For each of 9 films that contain rhodium, the table records the surface energy and mean nearest-neighbour distance as calculated with r2SCAN in VASP 6.6.1.

| crystal | crystal structure | film | surface energy (J/m²) | mean nearest-neighbour distance (Å) |
|---|---|---|---|---|
| NbRh(110) | P4/mmm | 4.0 Å | 2.5 | 2.656 |
| Al2RhIr(110) | P4/mmm | 8.4 Å | 2.1 | 2.537 |
| TiRhAs(110) | half-Heusler | 4.1 Å | 1.8 | 2.378 |
| RhO2(110) | rutile | 6.3 Å | 1.5 | 1.936 |
| LaRhSi3(100) | I4mm | 4.2 Å | 1.3 | 2.537 |
| RhSn(001) | P2_13 | 10.3 Å | 1.1 | 2.655 |
| LiRh2As(110) | Heusler | 10.3 Å | 1.0 | 2.502 |
| BaRh2As2(101) | I4/mmm | 7.7 Å | 0.8 | 2.572 |
| RhTe2(001) | Pa-3 | 12.9 Å | 0.4 | 2.635 |

The mean nearest-neighbour distance and the surface energy show no clear relation in this table. NbRh(110) and RhSn(001) have almost the same mean nearest-neighbour distance (2.656 Å and 2.655 Å), but their surface energies differ clearly: 2.5 J/m² against 1.1 J/m². No crystal in the table exceeds the surface energy of NbRh(110), which is 2.5 J/m², and none falls below that of RhTe2(001), which is 0.4 J/m².